**Table of minimum direct gap, density and mean nearest-neighbour distance for crystals that contain nitrogen**

Quantum ESPRESSO 7.5 was used to calculate the minimum direct gap, density and mean nearest-neighbour distance of 15 crystals that contain nitrogen with PBE, and the results were entered in the table.

| crystal | minimum direct gap (eV) | density (g/cm³) | mean nearest-neighbour distance (Å) |
|---|---|---|---|
| BN (NiAs type) | 5.094 | 3.78 | 1.7594 |
| AlN (zinc blende) | 3.997 | 3.19 | 1.9064 |
| Al7GaN8 (Pm) | 3.694 | 3.57 | 1.9046 |
| RbAuC2N2 (R-3) | 3.354 | 3.39 | 1.6230 |
| TiSi4GeN8 (I-4) | 2.599 | 3.87 | 1.7743 |
| Sc2AlN3 (I-4m2) | 2.424 | 3.33 | 2.0271 |
| Li4HN (I4_1/a) | 2.352 | 1.22 | 1.9384 |
| Hf2SN2 (P-3m1) | 2.008 | 9.56 | 2.2659 |
| YSc2Al2GaN6 (C2) | 1.820 | 4.89 | 2.0988 |
| Mg2GeSnN4 (Pc) | 1.717 | 4.66 | 1.9842 |
| ScInN2 (Cmmm) | 1.264 | 6.36 | 2.2586 |
| YSc8InN10 (P-1) | 0.945 | 4.88 | 2.2252 |
| Y2GaN3 (P3m1) | 0.939 | 4.95 | 2.1178 |
| Y6ScGaN8 (C2/m) | 0.688 | 5.73 | 2.3589 |
| Sc4In2BN7 (Imm2) | 0.579 | 5.33 | 2.0907 |

BN showed the largest minimum direct gap in the table (5.094 eV), while the smallest minimum direct gap, 0.579 eV, was found for Sc4In2BN7. The crystals with the larger mean nearest-neighbour distance generally had the smaller minimum direct gap.

An exception was Hf2SN2: its mean nearest-neighbour distance of 2.2659 Å was larger than the 2.0907 Å of Sc4In2BN7, yet its minimum direct gap, 2.008 eV, was larger than that of Sc4In2BN7, 0.579 eV. With a mean nearest-neighbour distance of 1.7594 Å, BN was close to TiSi4GeN8 (1.7743 Å), but its minimum direct gap of 5.094 eV differed clearly from the 2.599 eV of TiSi4GeN8.